### Table of density of states near the Fermi level and Fermi velocity: crystals of space group Cmmm

Below are 8 crystals of space group Cmmm. Their density of states near the Fermi level and Fermi velocity come from PBEsol calculations run in Quantum ESPRESSO. The mean atomic mass needs no calculation of the crystal. It is fixed by the chemical formula.

\begin{tabular}{lrrr}
\hline
crystal & DOS within 0.2 eV of the Fermi level (states/eV per atom) & mean Fermi velocity (×10⁵ m/s) & mean atomic mass (u) \\
\hline
Al3Cu & 0.35 & 10.3 & 36 \\
VSi & 0.71 & 4.4 & 40 \\
NbAl3 & 0.52 & 5.2 & 43 \\
NbCr & 0.78 & 5.7 & 72 \\
NbRu & 1.20 & 4.5 & 97 \\
BaSr & 1.11 & 3.3 & 112 \\
IrRu & 1.58 & 4.6 & 147 \\
NbW3 & 0.41 & 7.5 & 161 \\
\hline
\end{tabular}

Of the crystals in the table, IrRu has the highest density of states near the Fermi level, 1.58 states/eV per atom, and Al3Cu the lowest, 0.35 states/eV per atom. Sorting by density of states near the Fermi level roughly sorts by Fermi velocity as well, but in the opposite direction. IrRu and VSi go the other way. Although the density of states near the Fermi level of IrRu is higher (1.58 states/eV per atom versus 0.71 states/eV per atom), its Fermi velocity of 4.6 ×10⁵ m/s is higher than the 4.4 ×10⁵ m/s found for VSi.